For 9 point defects in crystals that contain molybdenum, the outward shift of the neighbours, defect formation energy and maximum shift of a host atom were calculated with PBE, using the unnamed plane-wave code, and are collected in the following table.

| crystal | crystal structure | defect | mean outward shift of neighbours (Å) | defect formation energy (eV) | max. shift of a host atom (Å) |
|---|---|---|---|---|---|
| Ba2CaMoO6 | I4/m | Mo vacancy, cell of 39 atoms | 0.06 | 17.1 | 0.2 |
| K2RuMoO6 | P4/mmm | O vacancy (next to 2 Ru), cell of 29 atoms | 0.13 | 2.9 | 0.2 |
| WMoSi4 | P2 | Mo vacancy (site 2 of 2), cell of 35 atoms | −0.08 | 2.8 | 0.1 |
| TaNbMoSi6 | P2 | Nb-on-Si antisite (next to 1 Mo, 3 Nb, 9 Si and 1 Ta), cell of 36 atoms | 0.02 | 1.9 | 0.1 |
| Al2Mo | P4/mmm | Mo vacancy, cell of 35 atoms | −0.04 | 1.7 | 0.1 |
| V2Mo8Si3Ge3 | C2 | Mo vacancy (9-fold site), cell of 31 atoms | −0.06 | 1.5 | 0.2 |
| Ba2Sr2RuMoO8 | Amm2 | Ba-on-Sr antisite (site 2 of 2), cell of 28 atoms | 0.05 | 0.2 | 0.1 |
| NbAl10Mo | R-3 | Mo-on-Nb antisite, cell of 48 atoms | −0.02 | 0.1 | 0.0 |
| Zr2NbMoC4 | C2/m | Zr-on-Nb antisite, cell of 32 atoms | 0.04 | −0.4 | 0.0 |

The largest outward shift of the neighbours in the table is found for the O vacancy in K2RuMoO6 (0.13 Å), and the smallest for the Mo vacancy in WMoSi4 (−0.08 Å). No clear tendency is found when the outward shift of the neighbours is compared with the maximum shift of a host atom in this set. The mean outward shift of the neighbours is 0.08 Å among the 3 crystals that contain oxygen and −0.02 Å among the others. The defect energies are for neutral defects, with atoms exchanged with the pure elements.